The minimum direct gap and volume per atom of crystals that contain hafnium

The calculations cover 12 crystals that contain hafnium. They were run with r2SCAN in the unnamed plane-wave code. The table collects the resulting minimum direct gap and volume per atom.

\begin{tabular}{lrrr}
\hline
crystal & structure & minimum direct gap (eV) & volume per atom (Å³) \\
\hline
Hf3GeO8 & P312 & 5.141 & 26.663 \\
HfGeO4 & P-6m2 & 5.077 & 25.151 \\
HfZnO3 & R-3 & 4.861 & 11.530 \\
BaSrZrHfO6 & P4/nmm & 3.946 & 14.428 \\
Ba3HfSn2O9 & P-3m1 & 3.612 & 14.248 \\
ZrHfTi2O8 & Cmm2 & 2.836 & 11.536 \\
BaNaHfBiO6 & F-43m & 2.080 & 14.263 \\
HfGe5N8 & R-3m & 1.386 & 10.567 \\
Hf2InPt2Sb & I-42d & 1.014 & 21.330 \\
ZrHfSe4 & P-4m2 & 0.729 & 23.951 \\
HfSe2 & P4\_2/nmc & 0.586 & 23.769 \\
HfTiSe4 & P-4m2 & 0.295 & 22.642 \\
\hline
\end{tabular}

In this table, knowing the volume per atom of a crystal tells us little about its minimum direct gap. The 3 crystals that contain selenium have a mean volume per atom of 23.454 Å³. The others have a mean of 16.635 Å³. Of all crystals in the table, Hf3GeO8 has the largest volume per atom, at 26.663 Å³. The smallest volume per atom belongs to HfGe5N8, at 10.567 Å³. HfZnO3 and ZrHfTi2O8 are a useful pair. They share nearly the same volume per atom (11.530 Å³ and 11.536 Å³). Yet their minimum direct gap is clearly different (4.861 eV and 2.836 eV).